# Density, transverse speed of sound, longitudinal speed of sound and Poisson's ratio for a set of crystals of three elements

The table below lists the density, transverse speed of sound, longitudinal speed of sound and Poisson's ratio of 6 crystals of three elements, as calculated with r2SCAN in VASP.

| crystal | structure | density (g/cm³) | transverse speed of sound (km/s) | longitudinal speed of sound (km/s) | Poisson's ratio |
|---|---|---|---|---|---|
| ScInTe2 | R-3m | 5.572 | 2.02 | 3.402 | 0.23 |
| GaBiO3 | cubic perovskite | 9.426 | 3.37 | 6.054 | 0.27 |
| Sn4TeSe3 | Cmmm | 6.113 | 2.24 | 3.862 | 0.25 |
| Cd4Te3Se | Amm2 | 5.629 | 1.59 | 3.321 | 0.35 |
| SnNF | half-Heusler | 7.165 | 3.50 | 6.338 | 0.28 |
| CaMg2Bi2 | P-3m1 | 5.595 | 2.15 | 3.591 | 0.22 |

In general, a higher density goes together with a higher longitudinal speed of sound in this set, although the relation is not strict. The tendency does not hold for GaBiO3 and SnNF. With a density of 9.426 g/cm³, GaBiO3 exceeds SnNF (7.165 g/cm³) in this respect, but its longitudinal speed of sound of 6.054 km/s is lower than that of SnNF, which is 6.338 km/s.